We calculated the distance to the site's neighbours, maximum gap near the Fermi level and change in volume per atom of 9 point defects in crystals that contain silicon with LDA. The calculations were run in VASP 6.6.1, and the results are collected in the table below.

```
crystal     crystal structure                      defect  mean distance to neighbours (Å)  max. gap near the Fermi level (eV)  change in volume (%)
Hf2SiSnO8               I-4m2  Bi-doped, cell of 48 atoms                           2.0461                                 2.0                 1.311
Si3N4                   I-43d   C-doped, cell of 28 atoms                           1.8124                                 2.5                 1.198
SiO2                   rutile  Sn-doped, cell of 24 atoms                           1.9717                                 4.5                 6.727
Zn4Si3GeN8                P-4  Mg-doped, cell of 32 atoms                           2.0292                                 3.2                 0.481
SiGeO4                 I4_1md  Sn-doped, cell of 36 atoms                           1.9828                                 3.1                 2.706
Si2GeN4                   R3m  Ce-doped, cell of 28 atoms                           2.1851                                 1.1                 7.843
SnSiO4                   Cmmm  In-doped, cell of 24 atoms                           2.0860                                 2.5                 1.351
Mg2SiGeO6                  R3  In-doped, cell of 40 atoms                           2.0938                                 4.2                 4.068
Na2SiO3                Cmc2_1  Cl-doped, cell of 36 atoms                           2.2636                                 3.6                 6.818
```

In this table the change in volume per atom and the maximum gap near the Fermi level show no clear relation to each other. The largest maximum gap near the Fermi level in the table belongs to Sn-doped SiO2 (4.5 eV). The smallest maximum gap near the Fermi level belongs to Ce-doped Si2GeN4 (1.1 eV).